Below are the formation energy and lattice parameter c of 6 crystals of space group C2/m that contain tellurium. They were calculated with GPAW, using LDA.

| crystal | formation energy (eV/atom) | c (Å) |
|---|---|---|
| Zr5Te2Se2 | -1.112 | 10.057 |
| Pb4Te2SeS | -0.451 | 7.532 |
| Sn4Te2SeS | -0.365 | 7.365 |
| Sb4Te5Se | -0.141 | 7.253 |
| Ge4Te2SeS | -0.178 | 6.901 |
| CoGeTe2 | 0.009 | 6.785 |

Formation energy and lattice parameter c tended to move in opposite directions: where the formation energy was higher, the lattice parameter c was mostly smaller. Sb4Te5Se and Ge4Te2SeS did not follow this tendency. Sb4Te5Se had the higher formation energy of the two (-0.141 eV/atom against -0.178 eV/atom), but its lattice parameter c of 7.253 Å was larger than the 6.901 Å of Ge4Te2SeS.